Below are elastic constant C13, volume per atom and minimum optical phonon frequency of 9 crystals of three elements, calculated with PBEsol using the unnamed code.

| crystal | structure | C13 (GPa) | volume per atom (Å³) | min. optical phonon at Γ (cm⁻¹) |
|---|---|---|---|---|
| TaMo3N4 | P-3m1 | 216.0 | 10.0 | 106.4 |
| Zr2WN3 | P-3m1 | 256.2 | 11.1 | 115.2 |
| Fe2Co3Ge | P-3m1 | 122.6 | 11.2 | 91.3 |
| WSiGe | P3_212 | 143.6 | 14.1 | 128.8 |
| GaBP2 | P3m1 | 42.1 | 15.6 | 67.5 |
| GaRu3Ge2 | P6/mmm | 118.9 | 16.4 | −117.3 |
| Ni5CuSn6 | P-3m1 | 94.9 | 17.0 | 61.1 |
| Zn6Se5S | R3 | 38.9 | 21.8 | 53.8 |
| Be5CdTe6 | P31m | 25.6 | 23.7 | 53.5 |

Of all entries, Zr2WN3 has the highest elastic constant C13 (256.2 GPa) and Be5CdTe6 the lowest (25.6 GPa). On the whole, volume per atom runs against elastic constant C13: where the elastic constant C13 is higher, the volume per atom tends to be smaller. Compare Zr2WN3 with TaMo3N4. Zr2WN3 has the higher elastic constant C13, 256.2 GPa against 216.0 GPa, and still its volume per atom of 11.1 Å³ is larger than the 10.0 Å³ of TaMo3N4.

Negative entries in the phonon table stand for imaginary frequencies. Any imaginary frequency means the structure is not stable in this form.